This table holds calculated minimum direct gap and mean nearest-neighbour distance for 13 films that contain titanium. The method was PBE, run in CP2K 2026.2.

\begin{tabular}{lrrrr}
\hline
crystal & crystal structure & film & minimum direct gap (eV) & mean nearest-neighbour distance (Å) \\
\hline
HfTiO4(100) & C2 & 4.9 Å & 3.80 & 1.859 \\
TiO2(001) & – & 7 Å, O at the surface & 1.95 & 1.939 \\
TiGeO4(010) & Cmmm & 6.4 Å & 1.72 & 1.862 \\
TiSiO4(010) & Pmn2\_1 & 9.0 Å & 3.04 & 1.803 \\
CaTi2O5(010) & Pmmn & 17.6 Å & 3.10 & 1.892 \\
ZrHfTi2O8(010) & Imm2 & 10.1 Å & 1.78 & 1.920 \\
TiSnS4(110) & Imma & 10.2 Å & 0.79 & 2.405 \\
CaTiTeO2(11-20) & P3m1 & 7.3 Å & 1.04 & 2.111 \\
TiWO4(001) & P2/c & 9.8 Å & 0.60 & 1.899 \\
SrTiO3(100) & I4/mcm & 5.5 Å & 3.03 & 1.979 \\
Ti3Se2O4(001) & – & 7 Å, Se at the surface & 0.57 & 2.046 \\
ZrTiO4(010) & P2/c & 11.0 Å & 2.73 & 1.922 \\
TiGe2O6(001) & C2 & 17.6 Å & 3.87 & 1.770 \\
\hline
\end{tabular}

The largest minimum direct gap belongs to TiGe2O6(001), with 3.87 eV. The smallest minimum direct gap belongs to Ti3Se2O4(001), with 0.57 eV. Here mean nearest-neighbour distance and minimum direct gap mostly move in opposite directions. A larger mean nearest-neighbour distance usually comes with a smaller minimum direct gap. SrTiO3(100) is an exception. Its mean nearest-neighbour distance is larger than that of TiGeO4(010) (1.979 Å against 1.862 Å). Yet its minimum direct gap is larger: 3.03 eV against 1.72 eV. TiO2(001) and TiWO4(001) also break the pattern. TiO2(001) has the larger mean nearest-neighbour distance, at 1.939 Å against 1.899 Å. Yet its minimum direct gap is larger: 1.95 eV against 0.60 eV. With 1.899 Å and 1.922 Å, TiWO4(001) and ZrTiO4(010) are nearly level in mean nearest-neighbour distance. In minimum direct gap they differ clearly: 0.60 eV against 2.73 eV.